Point defects in crystals that contain boron: density of states near the Fermi level, outward shift of the neighbours, maximum shift of a host atom and defect formation energy

Calculations with PBEsol, performed in GPAW 26.7.0, provide the density of states near the Fermi level, outward shift of the neighbours, maximum shift of a host atom and defect formation energy of 15 point defects in crystals that contain boron, which are shown in the table.

```
crystal   crystal structure                                                              defect  DOS within 0.4 eV of the Fermi level (states/eV per atom)  mean outward shift of neighbours (Å)  max. shift of a host atom (Å)  defect formation energy (eV)
BAsC2                  Pmm2  B vacancy, +1% biaxial strain in the (100) plane, cell of 31 atoms                                                        0.1                                  0.24                           0.24                          1.08
LaPbB12              P4/mmm                           B vacancy (site 2 of 3), cell of 27 atoms                                                        0.1                                  0.01                           0.33                          3.41
MgAlB4                 Immm                                         B vacancy, cell of 23 atoms                                                        0.2                                  0.12                           0.16                          2.51
YB2C2                P4/mbm                                         C vacancy, cell of 39 atoms                                                        0.2                                  0.07                           0.51                          3.33
InB2AsP2              I-4m2                                         P vacancy, cell of 29 atoms                                                        0.2                                  0.28                           0.47                          1.22
SrHfB2C2              P-3m1                                        Sr vacancy, cell of 23 atoms                                                        0.2                                  0.00                           0.02                         −1.13
MgScB4                 Pmmm                                 Sc-on-Mg antisite, cell of 24 atoms                                                        0.2                                 −0.02                           0.03                         −2.13
WMoB4                 P-3m1                           B vacancy (site 4 of 4), cell of 47 atoms                                                        0.3                                 −0.08                           0.08                          0.45
BaIr2B2              I4/mmm                                        Ba vacancy, cell of 24 atoms                                                        0.3                                 −0.01                           0.23                          3.04
YSc3B8               P6/mmm                           B vacancy (site 2 of 2), cell of 23 atoms                                                        0.3                                  0.24                           0.29                          2.85
RhB               NiAs type                                  Rh-on-B antisite, cell of 32 atoms                                                        0.3                                  0.18                           0.24                          5.10
Nb4BP2C               P-3m1                                         C vacancy, cell of 31 atoms                                                        0.3                                  0.04                           0.05                          2.04
NbMoB4               P6/mmm                                        Nb vacancy, cell of 23 atoms                                                        0.4                                 −0.04                           0.04                          2.24
CrB2                 P6/mmm                                        Cr vacancy, cell of 23 atoms                                                        0.6                                 −0.04                           0.04                         −0.03
Fe2B                 I4/mcm                                  B-on-Fe antisite, cell of 24 atoms                                                        0.9                                 −0.02                           0.16                          2.85
```

Crystals with a higher defect formation energy tend to have a larger maximum shift of a host atom as well, although the relation is not strict. Not every pair follows this rule. With 3.04 eV against 1.22 eV, the Ba vacancy in BaIr2B2 has a higher defect formation energy than the P vacancy in InB2AsP2, but its maximum shift of a host atom is smaller: 0.23 Å compared with 0.47 Å. Of all the entries, the Sr vacancy in SrHfB2C2 shows the smallest maximum shift of a host atom and the C vacancy in YB2C2 the largest, with values of 0.02 Å and 0.51 Å respectively.

These are neutral defects, and their energies assume that atoms are exchanged with the pure elements.